Calculated product of resistivity and mean free path, volume per atom and Drude plasma energy of crystals of three elements

The following table gives the product of resistivity and mean free path, volume per atom and Drude plasma energy of 8 crystals of three elements, as calculated in the unnamed plane-wave code with r2SCAN.

```json
[
  {"crystal": "Rh2WMo", "structure": "P4/mmm", "resistivity × mean free path (×10⁻¹⁶ Ω m²)": 7.64, "volume per atom (Å³)": 14.559, "Drude plasma energy (eV)": 7.23},
  {"crystal": "ZrNbC2", "structure": "P4/mmm", "resistivity × mean free path (×10⁻¹⁶ Ω m²)": 10.35, "volume per atom (Å³)": 12.085, "Drude plasma energy (eV)": 6.02},
  {"crystal": "TiSiGe", "structure": "Fdd2", "resistivity × mean free path (×10⁻¹⁶ Ω m²)": 13.05, "volume per atom (Å³)": 14.885, "Drude plasma energy (eV)": 5.15},
  {"crystal": "MgZr2Ti", "structure": "P4/mmm", "resistivity × mean free path (×10⁻¹⁶ Ω m²)": 14.67, "volume per atom (Å³)": 21.638, "Drude plasma energy (eV)": 3.51},
  {"crystal": "HfTa3Si2", "structure": "Fmm2", "resistivity × mean free path (×10⁻¹⁶ Ω m²)": 14.76, "volume per atom (Å³)": 16.529, "Drude plasma energy (eV)": 3.88},
  {"crystal": "LaNi2P2", "structure": "I4/mmm", "resistivity × mean free path (×10⁻¹⁶ Ω m²)": 15.59, "volume per atom (Å³)": 15.444, "Drude plasma energy (eV)": 4.04},
  {"crystal": "Ta2CuRu", "structure": "P4mm", "resistivity × mean free path (×10⁻¹⁶ Ω m²)": 16.22, "volume per atom (Å³)": 15.324, "Drude plasma energy (eV)": 3.81},
  {"crystal": "Sc3InN", "structure": "Pm-3m", "resistivity × mean free path (×10⁻¹⁶ Ω m²)": 20.03, "volume per atom (Å³)": 17.680, "Drude plasma energy (eV)": 2.95}
]
```

Of the crystals in the table, MgZr2Ti has the largest volume per atom, at 21.638 Å³, and ZrNbC2 has the smallest, at 12.085 Å³. The volume per atom and the Drude plasma energy mostly move in opposite directions. A crystal with a larger volume per atom usually has a lower Drude plasma energy. One exception: Rh2WMo has a larger volume per atom than ZrNbC2 (14.559 Å³ against 12.085 Å³), while the Drude plasma energy of Rh2WMo is higher (7.23 eV against 6.02 eV).